This section reports the work function and density of states near the Fermi level of 8 films that contain palladium. The values were calculated with SIESTA 5.4.2, using PW91. These calculations start from structures relaxed with a different method, PBE.

```
crystal	crystal structure	film	work function (eV)	DOS within 0.2 eV of the Fermi level (states/eV per atom)
NiPd(11-20)	R-3m	8.1 Å	4.43	1.69
CoPd(001)	Fd-3m	7.5 Å	4.57	1.27
FeCoPd2(110)	Pmmm	6.6 Å	4.72	1.02
CoPdO2(10-10)	R-3m	5.8 Å	4.88	0.76
PdBi2(010)	C2/m	6.5 Å	4.09	0.52
PdPtSi(100)	I-4m2	10.2 Å	5.00	0.38
Cu3Pd(111)	Cu3Au type	8.6 Å	4.78	0.33
Na4PdPtAs4(100)	C2/m	20.4 Å	2.15	0.12
```

No clear relation between work function and density of states near the Fermi level is apparent in this table. The work functions range from 2.15 eV for Na4PdPtAs4(100) to 5.00 eV for PdPtSi(100). The work function hardly distinguishes FeCoPd2(110) from Cu3Pd(111), at 4.72 eV and 4.78 eV, whereas their densities of states near the Fermi level differ markedly, 1.02 states/eV per atom against 0.33 states/eV per atom.